### Films that contain arsenic: mean nearest-neighbour distance and surface energy

This data set lists the mean nearest-neighbour distance and surface energy of 18 films that contain arsenic. All values were calculated with PET-MAD-S 1.6 in UPET.

| crystal | crystal structure | film | mean nearest-neighbour distance (Å) | surface energy (J/m²) |
|---|---|---|---|---|
| K2HgAs(10-10) | P6_3/mmc | 4.5 Å | 2.9432 | 0.183 |
| In2BAs3(11-20) | P3m1 | 4.1 Å | 2.2969 | 0.234 |
| Zn2AsI(11-20) | P3m1 | 6.2 Å | 2.4362 | 0.318 |
| In2AsN(11-20) | R3m | 3.9 Å | 2.2030 | 0.375 |
| In5SbAsP3(11-20) | R3m | 4.3 Å | 2.5488 | 0.495 |
| LiCdAs(110) | half-Heusler | 4.5 Å | 2.6224 | 0.554 |
| Al2Ga2InAs5(11-20) | R3m | 4.1 Å | 2.4209 | 0.572 |
| BeSnAs2(11-20) | R3m | 3.9 Å | 2.2989 | 0.600 |
| In5As4P(11-20) | R3m | 6.4 Å | 2.6015 | 0.651 |
| GaAs(110) | zinc blende | 18.3 Å | 2.4442 | 0.669 |
| Al4SbAs2P(11-20) | P3m1 | 6.1 Å | 2.4201 | 0.708 |
| Al2InAs2P(100) | I-4m2 | 8.1 Å | 2.4323 | 0.754 |
| GaAlAs2(11-20) | R3m | 14.0 Å | 2.4417 | 0.778 |
| CaCd2As2(11-20) | P-3m1 | 6.7 Å | 2.7318 | 0.785 |
| PbSbAsO6(11-20) | P312 | 10.4 Å | 1.9003 | 0.916 |
| LaAs2(001) | P2_1/c | 20.3 Å | 2.6675 | 0.999 |
| BaRu2As2(101) | I4/mmm | 11.9 Å | 2.6083 | 1.358 |
| NbAs2(100) | C2/m | 12.3 Å | 2.6176 | 1.490 |

No consistent link between surface energy and mean nearest-neighbour distance is apparent in these data. The values of surface energy span from 0.183 J/m² (K2HgAs(10-10)) up to 1.490 J/m² (NbAs2(100)).